**Calculated minimum direct gap and ionisation energy for films with (11-20) faces**

The table below lists the minimum direct gap and ionisation energy of 10 films with (11-20) faces, calculated with PBE in CP2K. All calculations started from structures that had been relaxed with LDA.

| crystal | crystal structure | film | minimum direct gap (eV) | ionisation energy (eV) |
|---|---|---|---|---|
| ScGaN2(11-20) | R-3m | 4.6 Å | 0.246 | 3.785 |
| Ga3AsP2(11-20) | P3m1 | 5.8 Å | 0.577 | 5.237 |
| GaInSb2(11-20) | P3m1 | 4.4 Å | 1.280 | 5.061 |
| Al2InBSb4(11-20) | R3m | 4.2 Å | 1.325 | 4.971 |
| Hg2AsI(11-20) | R3m | 6.7 Å | 1.633 | 5.392 |
| YAlO3(11-20) | P3m1 | 8.3 Å | 2.703 | 4.164 |
| NaNbO3(11-20) | R3c | 8.1 Å | 2.986 | 7.231 |
| ScZnAlO4(11-20) | R3m | 4.8 Å | 3.087 | 5.639 |
| LiNbO3(11-20) | R3c | 5.1 Å | 3.579 | 6.758 |
| CaHfO2F2(11-20) | R3m | 3.7 Å | 4.784 | 6.138 |

Crystals with a larger minimum direct gap mostly had a higher ionisation energy as well, though not in every case. YAlO3(11-20) and Ga3AsP2(11-20) went against the tendency. The minimum direct gap was larger for YAlO3(11-20) (2.703 eV) than for Ga3AsP2(11-20) (0.577 eV), while the ionisation energy of YAlO3(11-20) (4.164 eV) was lower than that of Ga3AsP2(11-20) (5.237 eV). CaHfO2F2(11-20) came out with the largest minimum direct gap, 4.784 eV, while ScGaN2(11-20) had the smallest minimum direct gap, 0.246 eV.